Here are band gaps for 9 crystals of space group P2/c. None of these are measured. They were calculated with LDA in GPAW 26.7.0. The structures used here come from an earlier relaxation with PBE. Unlike the other columns, the mean atomic mass is not computed. The formula gives it.

| crystal | band gap (eV) | mean atomic mass (u) |
|---|---|---|
| LaTaO4 | 3.78 | 64 |
| TiVSi4 | 0.00 | 35 |
| YTaO4 | 3.92 | 56 |
| HfWO4 | 0.00 | 71 |
| LuTaO4 | 4.17 | 70 |
| TiWO4 | 0.00 | 49 |
| YNbO4 | 3.19 | 41 |
| SiSn | 0.00 | 73 |
| ZnWO4 | 2.74 | 52 |

There is no clear link between band gap and mean atomic mass in these data. For the 3 crystals that contain tantalum, the mean band gap comes to 3.96 eV. For all other crystals, it comes to 0.99 eV. With LDA, calculated band gaps are usually too small compared with measurement.